The table lists the density and Young's modulus of 14 crystals of space group P2/m, calculated with PBE in the unnamed code.

| crystal | density (g/cm³) | Young's modulus (GPa) |
|---|---|---|
| Cd4Te2SeS | 6.7 | 59.85 |
| Si3SnO8 | 5.0 | 377.63 |
| Sn4Te2SeS | 5.9 | 69.15 |
| Y4P3F3 | 3.8 | 64.89 |
| Mg3ZnO4 | 4.3 | 245.11 |
| NaLaZrTiO6 | 5.1 | 235.52 |
| Pb4Te2SeS | 7.8 | 64.12 |
| Mg3CuO4 | 4.3 | 198.79 |
| ScAlIn2N4 | 6.4 | 267.75 |
| Sr3Mg3N4 | 3.5 | 83.32 |
| Mg3CdO4 | 4.8 | 207.69 |
| NbMo5 | 9.8 | 281.83 |
| Sc5InN6 | 5.0 | 328.02 |
| Mg3HgO4 | 6.3 | 149.34 |

- The density ranges from 3.5 g/cm³ for Sr3Mg3N4 to 9.8 g/cm³ for NbMo5.
- The density says little about the Young's modulus in this set of crystals.
- Mean density: 4.6 g/cm³ for the 5 crystals that contain magnesium, 6.2 g/cm³ for the others.
- Down the group, the density rises step by step: Mg3ZnO4 4.3 g/cm³, Mg3CdO4 4.8 g/cm³, Mg3HgO4 6.3 g/cm³.
- Similar density does not mean similar Young's modulus: Si3SnO8 and NaLaZrTiO6 have 5.0 g/cm³ and 5.1 g/cm³, but 377.63 GPa and 235.52 GPa.